# Calculated Fermi velocity and density of states near the Fermi level for elemental crystals

Calculated Fermi velocity and density of states near the Fermi level are given for 7 elemental crystals. The calculations were done with LDA in CP2K 2026.2. A separate method, PBEsol, was used earlier to relax the structures.

```
crystal   mean Fermi velocity (×10⁵ m/s)  DOS within 0.2 eV of the Fermi level (states/eV per atom)
Mo (bcc)                            8.19                                                       0.60
Fe (bcc)                            4.13                                                       0.92
Co (fcc)                            3.89                                                       1.12
Zr (hcp)                            3.40                                                       1.02
Ni (fcc)                            2.89                                                       1.65
Ti (hcp)                            2.72                                                       1.09
Ni (hcp)                            2.21                                                       1.94
```

In most cases, a higher density of states near the Fermi level goes with a lower Fermi velocity. Exceptions may occur. Co is an exception. Its density of states near the Fermi level is higher than that of Zr (1.12 states/eV per atom against 1.02 states/eV per atom). Yet its Fermi velocity, 3.89 ×10⁵ m/s, is higher than that of Zr, 3.40 ×10⁵ m/s. Of these crystals, 3 have the hcp structure. Their mean Fermi velocity is 2.78 ×10⁵ m/s. For the others, it is 4.78 ×10⁵ m/s. Of all entries, the Fermi velocity of Mo is highest (8.19 ×10⁵ m/s). That of Ni (hcp) is lowest (2.21 ×10⁵ m/s).